The table lists the calculated formation energy, density and volume per atom of 11 crystals of two elements, obtained with PET-MAD-S 1.6 in UPET. The mean atomic mass is not computed but derived from the chemical formula.

```
crystal     structure  formation energy (eV/atom)  density (g/cm³)  volume per atom (Å³)  mean atomic mass (u)
Al2Pt          I4/mcm                      −0.763            8.527                 16.17                    83
Ta3Mo            P2/m                      −0.065           15.189                 17.46                   160
VSi2           P6_422                      −0.462            4.795                 12.37                    36
ZnCu4            I4/m                      −0.073            8.954                 11.85                    64
LiZn             R-3m                      −0.124            4.169                 14.40                    36
Nb2W3            C2/m                      −0.041           14.625                 16.74                   147
ScBi        rock salt                      −0.859            7.728                 27.28                   127
Ta2Ru          I4/mmm                      −0.323           15.543                 16.49                   154
ReGe2            C2/m                       0.027           11.320                 16.21                   110
TiH          P4_2/mmc                      −0.405            4.104                  9.89                    24
In2Pt    antifluorite                      −0.608           10.723                 21.92                   142
```

The crystals with a higher mean atomic mass mostly also have a higher density. Against this tendency, ScBi has a higher mean atomic mass than ZnCu4 (127 u and 64 u) and still a lower density (7.728 g/cm³ and 8.954 g/cm³). With a volume per atom of 27.28 Å³ against 11.85 Å³ for ZnCu4, ScBi has the lower density even though its atoms are heavier. Ta2Ru has the highest density in the table (15.543 g/cm³), and TiH has the lowest density (4.104 g/cm³).